Results for point defects in crystals that contain oxygen: maximum gap near the Fermi level and maximum atomic spin moment

The table below gives the maximum gap near the Fermi level and maximum atomic spin moment of 11 point defects in crystals that contain oxygen, as calculated with PBEsol in GPAW. Structural relaxation had been carried out beforehand with PBE.

```
crystal    crystal structure                        defect  max. gap near the Fermi level (eV)  max. spin moment of an atom (μB)
Si2GeO6                   C2     B-doped, cell of 36 atoms                                4.13                              0.16
Al2GaInO6                 R3    Ti-doped, cell of 40 atoms                                3.21                              0.73
AlGaO3                   R-3                        25% Zn                                3.05                              0.11
NaLi7O4                P-43m    Cd-doped, cell of 48 atoms                                2.87                              0.12
TiO2                    C2/m                       12.5% N                                1.17                              0.27
LaTaO4                Cmc2_1                       12.5% N                                2.18                              0.26
ZnWO4                   P2/c    Cu-doped, cell of 24 atoms                                1.62                              0.61
Al3GaO6                   R3  Ga vacancy, cell of 39 atoms                                4.21                              0.29
ZrO2                    C2/m                         25% Y                                4.08                              0.16
SiO2                      P1     N-doped, cell of 24 atoms                                4.81                              0.29
ZrCd2O4               spinel  Zr vacancy, cell of 27 atoms                                1.47                              0.47
```

No clear tendency is found when the maximum atomic spin moment is compared with the maximum gap near the Fermi level in this set. The maximum gap near the Fermi level is largest for N-doped SiO2 (4.81 eV) and smallest for TiO2 with 12.5% N (1.17 eV).